Computed change in volume per atom, maximum gap near the Fermi level and distance to the site's neighbours for point defects in crystals that contain silicon

We calculated the change in volume per atom, maximum gap near the Fermi level and distance to the site's neighbours of 11 point defects in crystals that contain silicon with r2SCAN in VASP. The results are collected in the table.

| crystal | crystal structure | defect | change in volume (%) | max. gap near the Fermi level (eV) | mean distance to neighbours (Å) |
|---|---|---|---|---|---|
| Rb2SiF6 | Fm-3m | O-doped, cell of 36 atoms | 0.52 | 6.1 | 1.73 |
| ZrHfSi2O8 | P-4m2 | 6.25% N | 0.27 | 1.5 | 1.91 |
| Hf3Si3N8 | C2 | Ge-doped, cell of 28 atoms | 1.27 | 2.2 | 1.94 |
| TiSiC2 | P3m1 | Ga-doped, cell of 36 atoms | 0.94 | 1.3 | 2.07 |
| SiGe | P-6m2 | B-doped, cell of 36 atoms | -2.32 | 0.5 | 2.12 |
| Si5SnC6 | R3 | 20% Sb | 9.08 | 2.3 | 2.13 |
| Ca2SiCO6 | R32 | Mg-doped, cell of 40 atoms | -3.16 | 4.5 | 2.17 |
| Si3Ge3N8 | R-3m | S-doped, cell of 28 atoms | 5.13 | 1.2 | 2.21 |
| Si | diamond | 1.85% Al | 0.57 | 0.7 | 2.42 |
| BaSi2 | Pnma | Mg-doped, cell of 24 atoms | 0.47 | 0.6 | 2.68 |
| RuSi | P2_13 | Ga-doped, cell of 32 atoms | 0.47 | 0.2 | 2.73 |

Among these crystals, the maximum gap near the Fermi level is largest for O-doped Rb2SiF6, at 6.1 eV, and smallest for Ga-doped RuSi, at 0.2 eV. The distance to the site's neighbours and the maximum gap near the Fermi level tend to run in opposite directions: a larger distance to the site's neighbours usually comes with a smaller maximum gap near the Fermi level. The tendency fails for Mg-doped Ca2SiCO6 and ZrHfSi2O8 with 6.25% N. Although Mg-doped Ca2SiCO6 has the larger distance to the site's neighbours, 2.17 Å against 1.91 Å, its maximum gap near the Fermi level of 4.5 eV is larger than the 1.5 eV of ZrHfSi2O8 with 6.25% N.